The table lists mean nearest-neighbour distance, lattice parameter c and band gap for 7 crystals with the wurtzite structure, calculated with MS2 in GPAW 26.7.0.

| crystal | mean nearest-neighbour distance (Å) | c (Å) | band gap (eV) |
|---|---|---|---|
| LiI | 2.7641 | 7.3490 | 5.21 |
| AlAs | 2.4596 | 6.5944 | 2.11 |
| ZnSe | 2.4469 | 6.5544 | 1.73 |
| CuI | 2.5881 | 6.9541 | 1.47 |
| BAs | 2.0621 | 5.5592 | 1.47 |
| GaAs | 2.4592 | 6.6036 | 0.85 |
| ZnO | 1.9754 | 5.2263 | 0.73 |

Crystals with a larger band gap tend to have a larger mean nearest-neighbour distance. An exception: ZnSe has a larger band gap than CuI (1.73 eV against 1.47 eV), yet its mean nearest-neighbour distance is smaller (2.4469 Å against 2.5881 Å).